Ran 9 crystals that contain oxygen in the unnamed plane-wave code with PBEsol. The table lists the resulting band gap and volume per atom. Mean atomic mass here is a formula value, not an output of the runs.

```
crystal	structure	band gap (eV)	mean atomic mass (u)	volume per atom (Å³)
ZrO2	fluorite	3.3	41.1	10.8
MgO2	Pnma	3.0	18.8	9.8
LiCrO2	R-3m	3.0	22.7	8.8
BaSrTi2O6	Amm2	1.9	41.7	12.2
Zn8SO7	Cm	0.5	41.7	12.6
CrO2	P6_3/mmc	0.3	28.0	10.6
NiO	NiAs type	0.0	37.3	8.6
SrPd3O4	Pm-3n	0.0	58.9	12.2
HgO	zinc blende	0.0	108.3	17.5
```

Where the volume per atom is larger, the mean atomic mass is mostly higher as well. Compare MgO2 and NiO. MgO2 has the larger volume per atom, 9.8 Å³ against 8.6 Å³. But its mean atomic mass is lower, 18.8 u against 37.3 u.